Calculated density of states near the Fermi level and maximum shift of a host atom for point defects in crystals that contain gold

Listed here are 19 point defects in crystals that contain gold together with their density of states near the Fermi level and maximum shift of a host atom. The values were computed with PBEsol in VASP 6.6.1.

```
crystal	crystal structure	defect	DOS within 0.4 eV of the Fermi level (states/eV per atom)	max. shift of a host atom (Å)
Cu3Au	Cu3Au type	Cu vacancy, cell of 31 atoms	0.3	0.06
NaLiAu2Ge2	Imm2	Li-on-Na antisite, cell of 24 atoms	0.3	0.13
BaAu2	P6/mmm	Au vacancy, cell of 35 atoms	0.3	0.08
Y3Au2	P4/mbm	H interstitial, cell of 31 atoms	1.0	0.17
NaAu2	cubic Laves	Na-on-Au antisite, cell of 24 atoms	0.3	0.08
Y2CuAuSb4	P-4m2	Cu-on-Y antisite, cell of 32 atoms	0.3	0.23
Al2InAuP4	Pmm2	P-on-Au antisite, cell of 32 atoms	0.3	0.20
TlAuP2	R3m	Au-on-P antisite (next to 1 Au and 3 Tl), cell of 28 atoms	0.5	0.55
AuBiTe4	P2/m	Au vacancy, cell of 23 atoms	0.4	0.34
Li3Au	Fm-3m	Au-on-Li antisite (next to 8 Li), cell of 32 atoms	0.3	0.06
Li2CdAu	Heusler	Cd-on-Au antisite, cell of 32 atoms	0.3	0.06
CdAuSn2	P-3m1	Au-on-Sn antisite, cell of 36 atoms	0.4	0.49
Au	fcc	Au vacancy, cell of 26 atoms	0.2	0.05
Na2Au	I4/mcm	C interstitial, cell of 25 atoms	0.3	0.42
InNi2AuBi	P3m1	Ni vacancy (next to 3 Au, 2 Bi, 3 In and 3 Ni), cell of 29 atoms	0.5	0.13
AuSn2	fluorite	Sn vacancy, cell of 23 atoms	0.4	0.16
Zr3Au	Pm-3n	Au-on-Zr antisite, cell of 32 atoms	1.0	0.05
Na2AuSn	F-43m	O interstitial, cell of 33 atoms	0.3	0.58
CaAl9CoAu	P-6m2	Co interstitial, cell of 25 atoms	0.3	0.71
```

The density of states near the Fermi level does not follow the maximum shift of a host atom in any evident way here. The 3 crystals that contain tin have a mean maximum shift of a host atom of 0.41 Å. The others have a mean of 0.21 Å.